## Crystals of space group P2_13, calculated elastic constant C44, volume per atom, Young's modulus and elastic constant C12

For 10 crystals of space group P2_13, the elastic constant C44, volume per atom, Young's modulus and elastic constant C12 were calculated with r2SCAN using the unnamed code. The results are given below.

```
crystal,C44 (GPa),volume per atom (Å³),Young's modulus (GPa),C12 (GPa)
CoSi,135,10.53,336.6,159.75
ZrSO,60,15.62,154.3,105.75
SnSO,22,15.67,60.6,100.73
ZrTeO,53,18.71,116.0,95.84
IrSi,97,13.25,253.1,209.57
HfSO,66,15.28,170.3,108.99
RhSi,103,12.83,253.6,188.24
RuGe,124,14.30,231.7,149.48
OsPb,56,19.09,121.2,123.25
RuSi,148,13.02,291.1,171.25
```

- Of the crystals listed, OsPb has the largest volume per atom (19.09 Å³) and CoSi the smallest volume per atom (10.53 Å³).
- In most cases, a higher Young's modulus goes with a smaller volume per atom.
- The tendency does not hold for OsPb and SnSO. The Young's modulus of OsPb is higher, 121.2 GPa against 60.6 GPa, but its volume per atom, 19.09 Å³, is larger than that of SnSO, 15.67 Å³.